**Net spin moment per atom and density of states near the Fermi level of crystals that contain oxygen**

We collect here the net spin moment per atom and density of states near the Fermi level of 7 crystals that contain oxygen. vdW-DF-cx calculations in SIESTA 5.4.2 provide every value. All calculations start from structures that r2SCAN had already relaxed.

| crystal | structure | net moment per atom (μB) | DOS within 0.2 eV of the Fermi level (states/eV per atom) |
|---|---|---|---|
| Sr2CoWO6 | Fm-3m | 0.300 | 0.4 |
| La2TiFeO6 | Fm-3m | 0.400 | 0.3 |
| FeRuBi2O6 | R3 | 0.519 | 0.6 |
| Sr2VO4 | I4/mmm | 0.117 | 0.3 |
| Sc2FeRuO6 | R3 | 0.397 | 0.6 |
| La2NiO4 | I4/mmm | 0.121 | 0.2 |
| Fe2O3 | R-3c | 1.452 | 1.3 |

On the whole, the density of states near the Fermi level grows with the net spin moment per atom: where the net spin moment per atom is larger, the density of states near the Fermi level is mostly higher too. Compare La2TiFeO6 with Sr2CoWO6: the net spin moment per atom of La2TiFeO6, 0.400 μB, exceeds that of Sr2CoWO6, 0.300 μB, yet the density of states near the Fermi level of La2TiFeO6, 0.3 states/eV per atom, is lower than the 0.4 states/eV per atom of Sr2CoWO6. At the top of the range in net spin moment per atom stands Fe2O3 with 1.452 μB. At the bottom stands Sr2VO4 with 0.117 μB. The 4 crystals that contain iron have a mean net spin moment per atom of 0.692 μB, the others one of 0.179 μB.